**Calculated minimum direct gaps for crystals that contain sulfur**

For 14 crystals that contain sulfur, we calculated the minimum direct gaps with PBEsol+D3(BJ), using GPAW, and collect the results here. Geometries were relaxed with r2SCAN+D3(BJ) before the runs reported here. Mean atomic masses come from the chemical formulas, not from the calculations.

| crystal | mean atomic mass (u) | minimum direct gap (eV) |
|---|---|---|
| AgBiSCl2 (Cmcm) | 83.96 | 0.87 |
| Ga8Te2Se3S3 (Cm) | 71.63 | 0.86 |
| In8Te2Se3S3 (Cm) | 94.18 | 0.35 |
| H4CSN2 (Pnma) | 9.51 | 3.28 |
| Bi3SbTe4S2 (Cm) | 132.32 | 0.35 |
| H2C3S2 (P2_1/c) | 14.60 | 1.26 |
| In2SeS (Pm) | 85.17 | 0.56 |
| Sn2Se3S (P2_1/m) | 84.40 | 0.75 |
| H2SO3 (P1) | 13.68 | 5.43 |
| H13C14S2N2 (P-1) | 8.82 | 0.84 |
| GaInS2 (P6_3mc) | 62.17 | 0.95 |
| BaS2 (I4/mmm) | 67.15 | 1.11 |
| SnS2 (CdI2 type) | 60.94 | 1.83 |
| Ga3InS4 (P3m1) | 56.53 | 1.28 |

On the whole, entries whose minimum direct gap is larger show a lower mean atomic mass. Despite a minimum direct gap of 1.83 eV, larger than the 0.84 eV of H13C14S2N2, SnS2 has a mean atomic mass of 60.94 u, which is higher than the 8.82 u of H13C14S2N2. The 4 crystals that contain hydrogen have a mean minimum direct gap of 2.70 eV, the others 0.89 eV.